# The volume per atom and density of states near the Fermi level of crystals of space group Pmn2_1

The table below lists the volume per atom and density of states near the Fermi level of 7 crystals of space group Pmn2_1, which we calculate with r2SCAN+rVV10 in the unnamed code.

```
crystal,volume per atom (Å³),DOS within 0.2 eV of the Fermi level (states/eV per atom)
AuSnSb,25.422,0.36
PtSnSb,23.247,0.30
CuSnSb,22.391,0.38
PdPtSiGe,15.469,0.24
GaNiPdAs,14.723,0.29
NiPtSiGe,14.156,0.27
NiIrSi2,13.152,0.15
```

The table shows a general tendency for the density of states near the Fermi level to increase along with the volume per atom, although not in every case. AuSnSb and CuSnSb go against this tendency: AuSnSb has the larger volume per atom (25.422 Å³ against 22.391 Å³), yet its density of states near the Fermi level is lower (0.36 states/eV per atom against 0.38 states/eV per atom). Of the crystals in the table, 3 contain tin. Their mean volume per atom is 23.687 Å³, that of the others 14.375 Å³.